Below are the densities of states near the Fermi level of 9 crystals that contain germanium. They were calculated, not measured. The method was r2SCAN, and the program was VASP. The crystal structures had been relaxed with PBEsol before these calculations. The mean atomic mass depends only on the formula. It is not an output of the calculations.

| crystal | DOS within 0.2 eV of the Fermi level (states/eV per atom) | mean atomic mass (u) |
|---|---|---|
| Si3Ge2SnC2 (Pmm2) | 0.205 | 46.53 |
| Si3Ge4Pb2C (R3m) | 0.208 | 80.12 |
| Na6GeS (P-6m2) | 0.229 | 30.33 |
| NiPtSiGe (Pm) | 0.240 | 88.62 |
| Ni3PdSi3Ge (Pm) | 0.257 | 54.92 |
| TiTaGe2 (Pmm2) | 0.403 | 93.52 |
| CoNiSiGe (P2_1) | 0.421 | 54.59 |
| ScGe2SbTe2 (P4mm) | 0.450 | 94.53 |
| EuPtGe3 (I4mm) | 0.569 | 112.99 |

In most pairs of crystals, the one with the higher mean atomic mass also has the higher density of states near the Fermi level. An exception appears with NiPtSiGe and CoNiSiGe. With 88.62 u, NiPtSiGe has the higher mean atomic mass, while CoNiSiGe has 54.59 u. The density of states near the Fermi level of NiPtSiGe, 0.240 states/eV per atom, is lower than the 0.421 states/eV per atom of CoNiSiGe. Compare Ni3PdSi3Ge with CoNiSiGe. Their mean atomic masses nearly match, 54.92 u against 54.59 u. Their densities of states near the Fermi level, 0.257 states/eV per atom and 0.421 states/eV per atom, are clearly apart. The 5 crystals that contain silicon have a mean density of states near the Fermi level of 0.266 states/eV per atom. The others have a mean of 0.413 states/eV per atom. No crystal in the table exceeds the density of states near the Fermi level of EuPtGe3, which is 0.569 states/eV per atom. None falls below that of Si3Ge2SnC2, which is 0.205 states/eV per atom.